**Minimum direct gaps in crystals of three elements, calculated values**

This entry gives minimum direct gaps for 12 crystals of three elements. The values come from PBEsol calculations in FLEUR. Mean atomic mass does not depend on the calculations. The formula fixes it.

```
crystal                mean atomic mass (u)  minimum direct gap (eV)
Cs2ClF (P4/mbm)                        80.1                      4.8
ScGaN2 (R-3m)                          35.7                      2.8
KLiSe (P4/nmm)                         41.7                      2.6
RbLuSe2 (R-3m)                        104.6                      2.5
TiCoAs (half-Heusler)                  60.6                      2.1
Na2HgO2 (I4/mmm)                       55.7                      1.8
GeSiC2 (P-4m2)                         31.2                      1.8
TiGeO4 (P2_1/c)                        30.7                      1.5
NbCu3Te4 (P-43m)                       99.2                      1.4
Sc4InN5 (C2/m)                         36.5                      1.3
SiSn3O8 (Cmmm)                         42.7                      1.2
Y2TeSe2 (I-4m2)                        92.7                      0.6
```

In this table, mean atomic mass and minimum direct gap show no clear relation. The minimum direct gap of Cs2ClF is 4.8 eV, the largest here. The minimum direct gap of Y2TeSe2 is 0.6 eV, the smallest here.